We calculated the band gap, effective electron mass and effective hole mass of 6 crystals that contain platinum with GLLB-SC as implemented in GPAW 26.7.0, and the values are collected in the table. Before the properties were calculated, each structure had been relaxed at the r2SCAN+D3(BJ) level. The mean atomic mass in the table was obtained from the chemical formula and was not a result of the calculations.

```
crystal     structure  band gap (eV)  electron mass (mₑ)  mean atomic mass (u)  hole mass (mₑ)
PtO2        CdI2 type          2.396               1.050                  75.7            2.26
PtSn2S6          C2/m          2.129               0.480                  69.4            0.78
Zr4HfPtS12       C2/m          1.871               0.802                  62.4            1.02
Hf2PtS6          C2/m          1.853               1.220                  82.7            0.63
ZrPtS4           P2/m          1.192               0.447                  69.1            0.62
PtSnSe2S2        P2/m          1.173               0.577                  89.3            0.54
```

Among these crystals, the effective hole mass reached its maximum of 2.26 mₑ for PtO2 and its minimum of 0.54 mₑ for PtSnSe2S2. In most cases, a larger effective hole mass was accompanied by a larger band gap. An exception was Zr4HfPtS12, whose effective hole mass of 1.02 mₑ exceeded the 0.78 mₑ of PtSn2S6, while its band gap of 1.871 eV was smaller than the 2.129 eV of PtSn2S6.